For 14 crystals of space group R-3, the bulk modulus, density and Young's modulus were calculated with SevenNet-0 using SevenNet 0.13.0. The results are tabulated below.

| crystal | bulk modulus (GPa) | density (g/cm³) | Young's modulus (GPa) |
|---|---|---|---|
| Sc2O3 | 136.9 | 3.640 | 187 |
| CaAl2SnO6 | 114.0 | 4.032 | 151 |
| MgMnO3 | 148.2 | 4.184 | 173 |
| BePdF6 | 51.2 | 4.312 | 75 |
| CaHgC2O6 | 76.2 | 4.685 | 40 |
| CaMg3Te8 | 35.6 | 4.992 | 18 |
| La2ScAlO6 | 158.3 | 6.012 | 126 |
| Ba8ZrHfO12 | 75.5 | 6.169 | 94 |
| AlIn3O6 | 163.9 | 6.407 | 158 |
| La2ZrPbO6 | 89.5 | 6.641 | 104 |
| Lu2YAlO6 | 132.1 | 7.378 | 182 |
| SnPb6Te7 | 38.4 | 7.630 | 54 |
| Cu2IrOsO6 | 211.8 | 9.416 | 94 |
| Ir3RuO8 | 270.6 | 11.202 | 253 |

The bulk modulus was highest for Ir3RuO8, with 270.6 GPa, and lowest for CaMg3Te8, with 35.6 GPa. Where the bulk modulus was higher, the Young's modulus was usually higher too. Cu2IrOsO6 and Lu2YAlO6 went against this tendency. Cu2IrOsO6 had the higher bulk modulus (211.8 GPa against 132.1 GPa), yet its Young's modulus (94 GPa) was lower than that of Lu2YAlO6 (182 GPa). The mean bulk modulus was 143.4 GPa for the 11 crystals that contain oxygen and 41.7 GPa for all other entries.